## Calculated minimum direct gap and effective hole mass of crystals of four elements

For 8 crystals of four elements, the following table gives the minimum direct gap and effective hole mass as calculated with SCAN in VASP. For the structures, we rely on a prior relaxation with r2SCAN+D3(BJ). We take the mean atomic mass directly from the formula rather than from the calculations.

| crystal | structure | minimum direct gap (eV) | hole mass (mₑ) | mean atomic mass (u) |
|---|---|---|---|---|
| BiSb3Te2Se4 | Pm | 0.5 | 0.29 | 114.5 |
| Ga2In2Se3S | P3m1 | 1.0 | 0.34 | 79.8 |
| GeSnSe3S | Pm | 0.5 | 0.55 | 76.7 |
| ZrHfTi2S8 | P2/m | 0.6 | 0.66 | 51.8 |
| WMoSe2S2 | Cm | 1.6 | 0.79 | 83.6 |
| AlB3PN3 | Pmm2 | 1.9 | 0.89 | 16.6 |
| W2Mo2TeSe7 | Pm | 1.2 | 1.00 | 103.3 |
| ZnCdBr2Cl2 | Cm | 3.9 | 1.11 | 68.1 |

The mean minimum direct gap is 1.0 eV among the 5 crystals that contain selenium and 2.1 eV among the others. In most cases, a crystal with a larger effective hole mass also has a larger minimum direct gap. Compared with Ga2In2Se3S, GeSnSe3S has a larger effective hole mass, 0.55 mₑ against 0.34 mₑ, but a minimum direct gap that is smaller, 0.5 eV against 1.0 eV.